For 8 crystals that contain molybdenum, elastic constant C33, transverse speed of sound, elastic constant C13 and volume per atom were computed at the r2SCAN level using the unnamed plane-wave code and are summarized in the table.

\begin{tabular}{lrrrrr}
\hline
crystal & structure & C33 (GPa) & transverse speed of sound (km/s) & C13 (GPa) & volume per atom (Å³) \\
\hline
VMo3N4 & P-6m2 & 801.02 & 4.9 & 211.53 & 9.7 \\
Ti2MoCN2 & I4/mmm & 601.94 & 5.4 & 130.39 & 9.8 \\
MoN & NiAs type & 598.42 & 3.8 & 242.75 & 10.0 \\
TiMoC2 & P4/mmm & 696.25 & 5.7 & 127.19 & 10.2 \\
TiNbMoC2 & R3m & 449.11 & 4.4 & 143.98 & 12.2 \\
Al5AgWMo & P4/mmm & 297.60 & 3.8 & 77.74 & 15.3 \\
AgMo3 & P4/mmm & 248.36 & 2.6 & 156.10 & 16.1 \\
TaMo2 & P-3m1 & 330.29 & 2.8 & 201.57 & 16.3 \\
\hline
\end{tabular}

The volume per atom of TaMo2, 16.3 Å³, is the maximum of the set. The minimum, 9.7 Å³, belongs to VMo3N4. A larger volume per atom is mostly accompanied by a lower elastic constant C33. Compared with Ti2MoCN2, TiMoC2 has a larger volume per atom (10.2 Å³ against 9.8 Å³), while its elastic constant C33 is higher (696.25 GPa against 601.94 GPa). For the subset of 3 crystals that contain nitrogen, the mean volume per atom is 9.8 Å³. For the remaining crystals it is 14.0 Å³.